For 10 crystals that contain hafnium, the density and volume per atom were calculated with PBE in VASP 6.6.1. The results are given below. Unlike the other columns, the mean atomic mass follows from the formula alone.

| crystal | mean atomic mass (u) | density (g/cm³) | volume per atom (Å³) |
|---|---|---|---|
| HfW2Te2 (I4/mmm) | 160.3 | 11.8 | 22.54 |
| Hf6F (P1) | 155.7 | 12.9 | 20.11 |
| Hf2Nb (cubic Laves) | 150.0 | 11.7 | 21.31 |
| YHf (Fd-3m) | 133.7 | 8.5 | 26.26 |
| Hf3F2 (Pm-3m) | 114.7 | 10.3 | 18.44 |
| ZrHfGe4 (F-43m) | 93.4 | 8.2 | 18.85 |
| Zr4HfC3 (P-43m) | 72.4 | 7.3 | 16.43 |
| HfS4 (I4/m) | 61.3 | 6.1 | 16.74 |
| HfSi5 (F-43m) | 53.2 | 6.0 | 14.82 |
| HfH5 (P4mm) | 30.6 | 5.9 | 8.68 |

Crystals with a higher mean atomic mass tend to have a larger volume per atom as well, though not without exception. Hf6F is an exception to this: its mean atomic mass is higher than that of YHf (155.7 u against 133.7 u), yet its volume per atom is smaller (20.11 Å³ against 26.26 Å³). The volume per atom ranges from 8.68 Å³ for HfH5 to 26.26 Å³ for YHf. Volumes calculated with PBE are usually slightly larger than measured ones, which makes the densities slightly too low.